I calculated the band gaps of 8 crystals that contain hydrogen with AM05, using Elk 10.4.9, and put the results in the table below. Before these calculations, the geometries had already been relaxed with PBEsol. The average atomic mass is fixed by the formula, so it doesn't depend on the calculations.

\begin{tabular}{lrr}
\hline
crystal & band gap (eV) & mean atomic mass (u) \\
\hline
Cu2PdH2 (I4/mmm) & 0.00 & 47.1 \\
AgHF2 (R-3m) & 1.59 & 36.7 \\
Na2PdH2 (I4/mmm) & 0.00 & 30.9 \\
Li2PdH2 (I4/mmm) & 0.00 & 24.5 \\
TiH2 (I4/mmm) & 0.00 & 16.6 \\
Na4H3Cl (Pm-3m) & 3.31 & 16.3 \\
NaH (rock salt) & 3.66 & 12.0 \\
LiH (rock salt) & 2.73 & 4.0 \\
\hline
\end{tabular}

The band gap and the mean atomic mass run against each other fairly well: a larger band gap mostly means a lower mean atomic mass, with some exceptions. It doesn't hold for every pair. For AgHF2 I get a band gap of 1.59 eV and a mean atomic mass of 36.7 u, for TiH2 a band gap of 0.00 eV and a mean atomic mass of 16.6 u, so AgHF2 has the larger band gap but its mean atomic mass is higher. Taking only the 3 crystals that contain palladium, the average band gap is 0.00 eV. The remaining crystals average 2.26 eV.